# Calculated electron affinity, minimum direct gap, ionisation energy and mean nearest-neighbour distance for sheets that contain bismuth

The table below lists electron affinity, minimum direct gap, ionisation energy and mean nearest-neighbour distance for 15 sheets that contain bismuth. All values were calculated with LDA in SIESTA.

| crystal | form | electron affinity (eV) | minimum direct gap (eV) | ionisation energy (eV) | mean nearest-neighbour distance (Å) |
|---|---|---|---|---|---|
| AgBiCl2O | single layer | 3.86 | 0.7 | 4.4 | 2.409 |
| GeSnBi4Te8 | 2 layers | 4.54 | 0.5 | 5.1 | 3.034 |
| Bi2Te3 | 3 layers | 4.68 | 0.4 | 5.1 | 3.089 |
| BiSbTe2Se | 2 layers | 4.77 | 0.5 | 5.2 | 2.963 |
| Bi2Te2Se | 3 layers | 4.85 | 0.4 | 5.2 | 3.045 |
| Bi2S2O | single layer | 4.47 | 0.9 | 5.3 | 2.506 |
| PbBi2Te4 | single layer | 4.49 | 1.3 | 5.5 | 3.103 |
| BiSbTeSe2 | 2 layers | 5.05 | 0.6 | 5.6 | 2.903 |
| Ge2Bi2Se5 | single layer | 5.02 | 0.8 | 5.7 | 2.820 |
| Bi2TeSe2 | parallel, Se over Te | 5.09 | 0.7 | 5.7 | 2.940 |
| BaBi2Te4 | single layer | 4.67 | 1.4 | 5.8 | 3.160 |
| Bi4Te3Se3 | single layer | 4.94 | 1.4 | 5.8 | 2.950 |
| Bi2Se3 | 2 layers | 5.48 | 0.5 | 5.9 | 2.901 |
| ScBiS3 | single layer | 4.67 | 2.1 | 6.6 | 2.522 |
| LiBiCl4 | single layer | 4.83 | 3.1 | 7.5 | 2.584 |

Crystals with a higher ionisation energy mostly have a larger minimum direct gap as well. Bi2Se3 and Bi2S2O go against this. Bi2Se3 has the higher ionisation energy (5.9 eV against 5.3 eV), yet its minimum direct gap is smaller: 0.5 eV against 0.9 eV.